Formation energy, minimum direct gap and volume per atom computed for crystals of three elements

For this table I ran SIESTA with vdW-DF-cx on 11 crystals of three elements and took their formation energy, minimum direct gap and volume per atom from the output.

```
crystal	structure	formation energy (eV/atom)	minimum direct gap (eV)	volume per atom (Å³)
K3LaCl6	Fm-3m	-2.2947	4.647	36.769
KCdCl3	cubic perovskite	-1.7981	2.596	27.303
Ge4Se3S	Pm	-0.3581	0.914	22.518
Sc2Br3F3	R3	-3.1584	3.158	22.127
Al2AsP	R3m	-0.5469	2.184	22.120
MgPbO2	P4/nmm	-1.7854	1.650	18.063
Zn2BrN	P3m1	-0.3832	0.211	17.707
Mg5Zn2S7	Immm	-1.3714	1.360	17.589
HfPN3	Amm2	-1.0831	0.682	14.416
CsNbO3	cubic perovskite	-2.6060	1.274	13.915
Mg5Zn2O7	Immm	-2.5422	2.747	9.706
```

Where the minimum direct gap is larger, the formation energy is mostly lower. An exception I noticed is KCdCl3: its minimum direct gap of 2.596 eV is above the 1.274 eV of CsNbO3, but its formation energy, -1.7981 eV/atom, is higher than the -2.6060 eV/atom I get for CsNbO3. Al2AsP and Mg5Zn2S7 likewise do not fit. Although the minimum direct gap of Al2AsP is larger (2.184 eV versus 1.360 eV), Al2AsP has a formation energy of -0.5469 eV/atom, which is higher than the -1.3714 eV/atom I got for Mg5Zn2S7. The minimum direct gap ranges from 0.211 eV for Zn2BrN up to 4.647 eV for K3LaCl6.